Crystals of three elements: effective hole mass, bulk modulus and minimum direct gap

The following 17 crystals of three elements were calculated with PBEsol in the unnamed plane-wave code, and the table reports their effective hole mass, bulk modulus and minimum direct gap.

```
crystal    structure  hole mass (mₑ)  bulk modulus (GPa)  minimum direct gap (eV)
Na2PbO2   P2_12_12_1             1.0                28.8                      2.3
Al2CdTe4       P-42m             0.6                33.5                      1.5
Ga6As5P         P3m1             0.1                71.7                      0.6
ScIn3N4         P3m1             0.3               138.8                      0.6
Al5InAs6        C222             0.3                69.3                      1.4
HfGeO4        Pmn2_1             1.8               224.0                      2.1
CaTeO4          Cmcm             3.0                49.0                      2.5
Zn4CdS5          R3m             0.5                74.0                      1.5
SnSiO4        I4_1md             1.4               215.2                      2.4
Ti3Pb2O8        C2/m             0.6                94.8                      1.7
Ba3Bi2O6      I4/mmm             0.2                77.9                      0.9
GaIn5P6         P31m             0.2                69.2                      0.7
TaCu3Se4       P-43m             0.6                39.7                      2.0
Y2Si2Se7        C2/m             0.4                40.0                      1.0
ZrGeO4        Pmn2_1             1.8               216.5                      2.0
LaTaO4          P2/c             1.9               147.3                      4.2
KInSe2          R-3m             0.5                39.5                      1.3
```

Crystals with a larger effective hole mass tend to have a larger minimum direct gap as well, although the trend is not without exceptions. One departure concerns ZrGeO4 and Na2PbO2. The effective hole mass is 1.8 mₑ for ZrGeO4 and 1.0 mₑ for Na2PbO2, while the minimum direct gap is 2.0 eV and 2.3 eV respectively, so the minimum direct gap of ZrGeO4 is smaller despite the larger effective hole mass. A mean minimum direct gap of 2.3 eV is found for the 8 crystals that contain oxygen, against 1.2 eV for all other entries.